This section turns to 9 crystals that contain titanium, whose elastic constant C12 and basal-plane product of resistivity and mean free path were computed with PBEsol as implemented in VASP and are listed in the table that follows.

```
crystal            C12 (GPa)  basal-plane product of resistivity and mean free path (×10⁻¹⁶ Ω m²)
TiTaC2 (R-3m)         149.18                                                                 9.53
HfTiPC (P4/mmm)       143.90                                                                13.11
Ti2AlW (P4/mmm)       116.28                                                                10.75
TiAlCoCu (P4mm)       114.53                                                                 9.57
Ti3Al2Mo (P-3m1)      113.48                                                                38.39
TiH2 (I4/mmm)         110.97                                                                15.78
Ti3AlRu2 (P4/mmm)     105.76                                                                17.38
Ti3N2 (R-3m)           85.83                                                                24.24
TiAl4Cu (I4/mmm)       73.86                                                                14.42
```

Within this set, Ti3Al2Mo has the largest basal-plane product of resistivity and mean free path, at 38.39 ×10⁻¹⁶ Ω m², whereas TiTaC2 has the smallest basal-plane product of resistivity and mean free path, at 9.53 ×10⁻¹⁶ Ω m². Looking across the table, the basal-plane product of resistivity and mean free path is mostly smaller where the elastic constant C12 is higher, even if this does not hold for every pair of crystals. Ti3Al2Mo runs against this tendency: its elastic constant C12 of 113.48 GPa is higher than that of TiAl4Cu (73.86 GPa), yet its basal-plane product of resistivity and mean free path, 38.39 ×10⁻¹⁶ Ω m², is larger than the 14.42 ×10⁻¹⁶ Ω m² found for TiAl4Cu.